The following table summarizes calculated Debye temperature, minimum optical phonon frequency and Young's modulus for 8 crystals that contain nitrogen. The calculations employed PET-OMAD-S as implemented in UPET 0.3.1.

| crystal | elastic Debye temperature (K) | min. optical phonon at Γ (cm⁻¹) | Young's modulus (GPa) |
|---|---|---|---|
| Sr2IN (R-3m) | 255 | 61 | 66 |
| HfMoN (I-4m2) | 400 | 144 | 255 |
| Si3Pb3N8 (P-6) | 411 | −139 | 158 |
| Al2Ga4PN5 (P3m1) | 584 | 63 | 207 |
| Zr3HfCN3 (Pm-3m) | 589 | 157 | 364 |
| Zr3CN2 (P-3m1) | 644 | 137 | 358 |
| ZrNbN2 (Pmm2) | 661 | 192 | 392 |
| ZrTiCN (P4/mmm) | 750 | 241 | 390 |

In general, the Young's modulus is higher where the minimum optical phonon frequency is higher, although the relation is not strict. A counterexample is given by Sr2IN and Si3Pb3N8. With a minimum optical phonon frequency of 61 cm⁻¹, Sr2IN exceeds Si3Pb3N8 (−139 cm⁻¹) in this respect, but its Young's modulus, 66 GPa, is lower than the 158 GPa found for Si3Pb3N8. The highest Young's modulus in the table, 392 GPa, belongs to ZrNbN2, and the lowest, 66 GPa, to Sr2IN. The 4 crystals that contain zirconium have a mean Young's modulus of 376 GPa, compared with 172 GPa for the remaining entries. In the phonon table, negative frequencies denote imaginary modes, which indicate that the structure is not dynamically stable in this form. It should be borne in mind that such calculations do not indicate whether every crystal listed can be made. Some are known only on paper.